**Crystals that contain arsenic: calculated minimum direct gaps**

For 15 crystals that contain arsenic, the minimum direct gaps were calculated with HSE06+D3(BJ) using VASP, and the values are given below. The structures used here had been relaxed beforehand with PBE. The values of mean atomic mass were obtained from the formula, not from the calculations. No conclusion can be drawn from such calculations as to whether each of these crystals can be made, and some have been described only on paper.

```json
[
  {"crystal": "BAs (zinc blende)", "minimum direct gap (eV)": 4.10, "mean atomic mass (u)": 42.87},
  {"crystal": "BAs (wurtzite)", "minimum direct gap (eV)": 2.91, "mean atomic mass (u)": 42.87},
  {"crystal": "Ga6As3P2N (P31m)", "minimum direct gap (eV)": 0.43, "mean atomic mass (u)": 59.92},
  {"crystal": "Al3Ga3SbAs5 (P3m1)", "minimum direct gap (eV)": 0.50, "mean atomic mass (u)": 65.54},
  {"crystal": "Ga4As3P (Cm)", "minimum direct gap (eV)": 1.35, "mean atomic mass (u)": 66.83},
  {"crystal": "GaIn2AsP2 (Imm2)", "minimum direct gap (eV)": 0.96, "mean atomic mass (u)": 72.71},
  {"crystal": "GaIn2AsP2 (P3m1)", "minimum direct gap (eV)": 1.00, "mean atomic mass (u)": 72.71},
  {"crystal": "AlIn3As3P (Pm)", "minimum direct gap (eV)": 0.99, "mean atomic mass (u)": 78.40},
  {"crystal": "Ga4Sb2AsP (Pm)", "minimum direct gap (eV)": 0.64, "mean atomic mass (u)": 78.54},
  {"crystal": "Ga2InAs3 (P6_3mc)", "minimum direct gap (eV)": 0.39, "mean atomic mass (u)": 79.84},
  {"crystal": "GaIn2As2P (I-4m2)", "minimum direct gap (eV)": 0.66, "mean atomic mass (u)": 80.03},
  {"crystal": "AlSb2As3 (P3m1)", "minimum direct gap (eV)": 0.29, "mean atomic mass (u)": 82.54},
  {"crystal": "GaInAs2 (P-4m2)", "minimum direct gap (eV)": 0.39, "mean atomic mass (u)": 83.60},
  {"crystal": "GaInAs2 (P3m1)", "minimum direct gap (eV)": 0.16, "mean atomic mass (u)": 83.60},
  {"crystal": "AlInSbAs (R3m)", "minimum direct gap (eV)": 0.60, "mean atomic mass (u)": 84.62}
]
```

The largest minimum direct gap in the table is found for BAs (zinc blende) (4.10 eV), the smallest for GaInAs2 (P3m1) (0.16 eV). A tendency is seen for the mean atomic mass to fall as the minimum direct gap rises: a larger minimum direct gap mostly goes with a lower mean atomic mass. An exception is found in AlIn3As3P and Ga6As3P2N: the minimum direct gap of AlIn3As3P is larger (0.99 eV against 0.43 eV), yet its mean atomic mass is higher (78.40 u against 59.92 u). A mean minimum direct gap of 0.65 eV is found for the 10 crystals that contain gallium, compared with 1.78 eV for the rest.